Computed density, band gap and transverse speed of sound of crystals that contain indium

The table lists density, band gap and transverse speed of sound for 7 crystals that contain indium, all calculated with PBEsol in VASP.

```
crystal            density (g/cm³)  band gap (eV)  transverse speed of sound (km/s)
InAgSe2 (I-42d)                5.8            0.0                               1.6
Ga2InSbAs2 (Imm2)              5.5            0.0                               2.4
YIn2N3 (Immm)                  7.6            0.5                               3.6
GaInSbP (Pmm2)                 5.2            0.0                               2.4
In2BAsP2 (I-4m2)               5.0            0.0                               2.5
GaIn2N3 (I4/mmm)               8.1            0.2                               3.7
Al2In2As3P (Amm2)              4.5            0.8                               2.7
```

Range of transverse speed of sound: from 1.6 km/s for InAgSe2 up to 3.7 km/s for GaIn2N3. Set side by side, band gap and transverse speed of sound mostly move in the same direction, a larger band gap going with a higher transverse speed of sound. An exception is Al2In2As3P against GaIn2N3. Its band gap is larger (0.8 eV against 0.2 eV), yet its transverse speed of sound is lower (2.7 km/s against 3.7 km/s).